The table lists the band gap, volume per atom, formation energy and density of 10 crystals that contain oxygen, calculated with vdW-DF-C09 in SIESTA 5.4.2.

```
crystal,structure,band gap (eV),volume per atom (Å³),formation energy (eV/atom),density (g/cm³)
Ba2SO,P4/mmm,1.587,27.23,-2.47,4.921
LaScO3,P-6m2,1.273,18.46,-3.40,4.171
SrHfO2,R3m,0.449,18.17,-2.67,6.812
Sc3CuO,Pm-3m,0.000,15.74,-1.42,4.525
NbSO,Cmmm,0.000,15.27,-2.00,5.111
CdMoSnO6,P312,1.636,12.71,-1.83,6.144
MgGe2SnO7,C2,2.202,12.51,-1.92,4.828
IrWO4,P-6m2,0.000,11.51,-1.03,10.585
SrCoO3,cubic perovskite,0.000,10.83,-2.17,5.968
V2CuHO6,R3,0.490,9.13,-1.90,4.771
```

For these crystals, the band gap and the density appear unrelated.